The table lists the net spin moments per atom of 13 crystals of space group P3m1, calculated with LDA in CP2K 2026.2. The crystal structures were relaxed beforehand with PBE. The column of mean atomic mass derives from composition alone.

```
crystal     net moment per atom (μB)  mean atomic mass (u)
Zn2Cd3CuO6                      0.00                  52.3
Co2NCl                          0.00                  41.8
VGaSnC                          0.06                  62.8
VGaSiC                          0.11                  40.2
VGaGeC                          0.13                  51.3
YTiO3                           0.17                  37.0
AlCoCu                          0.40                  49.8
MgCoO2                          0.75                  28.8
TiMnSbAs                        0.87                  74.9
Mn2NCl                          0.87                  39.8
MnZnSe2                         1.25                  69.6
MnZnS2                          1.25                  46.1
MnZnSeS                         1.25                  57.8
```

Down the group, the net spin moment per atom does not change in one direction: VGaSiC 0.11 μB, VGaGeC 0.13 μB, VGaSnC 0.06 μB. Within this set, the mean atomic mass does not follow the net spin moment per atom in any recognizable way. For the 5 entries that contain manganese, the mean net spin moment per atom comes to 1.10 μB. For the rest it is 0.20 μB. Calculations of this kind do not show whether all of these crystals can be made. Some exist only on paper.